**Table of ionisation energy and electron affinity for films that contain tin**

Below are calculated values of the ionisation energy and electron affinity for 10 films that contain tin. The method is LAK, and the program is VASP 6.6.1. The structures used here come from an earlier relaxation with PBE.

\begin{tabular}{lrrrr}
\hline
crystal & crystal structure & film & ionisation energy (eV) & electron affinity (eV) \\
\hline
SnPbTeSe(11-20) & R3m & 6.7 Å & 4.5 & 3.93 \\
SnS(010) & Pnma & 8.0 Å & 5.2 & 3.81 \\
TiSnPb2O6(100) & I4/m & 8.5 Å & 6.1 & 3.99 \\
ZnSn2O5(001) & Cmcm & 15.6 Å & 6.8 & 5.62 \\
ZrSnO4(001) & I4\_1/amd & 3.4 Å & 6.6 & 5.63 \\
Cs2SnI6(111) & Fm-3m & 20.9 Å & 6.0 & 5.14 \\
CdSnO3(001) & Pnma & 8.3 Å & 6.9 & 5.79 \\
MgSn2O3(010) & P2\_1/m & 8.0 Å & 4.8 & 3.08 \\
Sn3N4(0001) & P6\_3/m & 8.7 Å & 5.9 & 5.66 \\
SnO2(001) & I4\_1/amd & 5.2 Å & 6.6 & 6.58 \\
\hline
\end{tabular}

The electron affinity of SnO2(001) is 6.58 eV, the largest in the table. The electron affinity of MgSn2O3(010) is 3.08 eV, the smallest. The electron affinity and the ionisation energy tend to rise together. Where the electron affinity is larger, the ionisation energy is mostly higher too. Sn3N4(0001) and TiSnPb2O6(100) go against this tendency. The electron affinity of Sn3N4(0001) is larger, 5.66 eV against 3.99 eV. Yet its ionisation energy is lower, 5.9 eV against 6.1 eV. The electron affinity is almost equal for SnPbTeSe(11-20) (3.93 eV) and TiSnPb2O6(100) (3.99 eV). The ionisation energy, however, is 4.5 eV for SnPbTeSe(11-20) and 6.1 eV for TiSnPb2O6(100).